For 20 films with (110) faces, the surface energy and density of states near the Fermi level have been calculated with r2SCAN, using the unnamed plane-wave code. The results are collected in the table below.

```
crystal        crystal structure    film  surface energy (J/m²)  DOS within 0.2 eV of the Fermi level (states/eV per atom)
RuO2(110)                   Pa-3   6.8 Å                  1.893                                                        0.6
TiSiGe(110)                 Fdd2   8.5 Å                  1.604                                                        0.5
Al2RhRu(110)              P4/mmm  10.5 Å                  2.383                                                        0.5
Ca(110)                      fcc   5.9 Å                  0.581                                                        1.5
AlCoAg(110)                 I4mm  10.2 Å                  1.695                                                        0.6
Zr3AlIn2(110)             P4/mmm   8.7 Å                  1.417                                                        0.9
InAs(110)              rock salt   4.0 Å                  0.459                                                        0.3
Ti5Ru4W(110)              P4/mmm   8.6 Å                  2.825                                                        0.8
Hf2TiC3(110)              I4/mmm   6.8 Å                  1.794                                                        0.2
TiVC2(110)                P4/mmm   4.2 Å                  1.675                                                        0.4
HfC(110)               rock salt   6.6 Å                  3.685                                                        0.2
TiAlCu2(110)                P4mm  10.3 Å                  1.697                                                        0.7
IrO2(110)                 rutile  12.8 Å                  1.786                                                        0.5
LaAs(110)              rock salt  19.7 Å                  1.217                                                        0.1
PdPt2(110)                I4/mmm   9.8 Å                  1.950                                                        1.7
WP2(110)                    C2/m   8.7 Å                  1.379                                                        0.4
Al2CoNi(110)              P4/mmm   9.9 Å                  2.024                                                        0.5
NbC(110)               rock salt  11.0 Å                  3.194                                                        0.4
TiCo2Hg(110)             Heusler   4.3 Å                  1.638                                                        0.9
Ti2ZnSn(110)                Pmmm   7.1 Å                  1.339                                                        1.1
```

Within this set of crystals, the surface energy gives no reliable indication of the density of states near the Fermi level.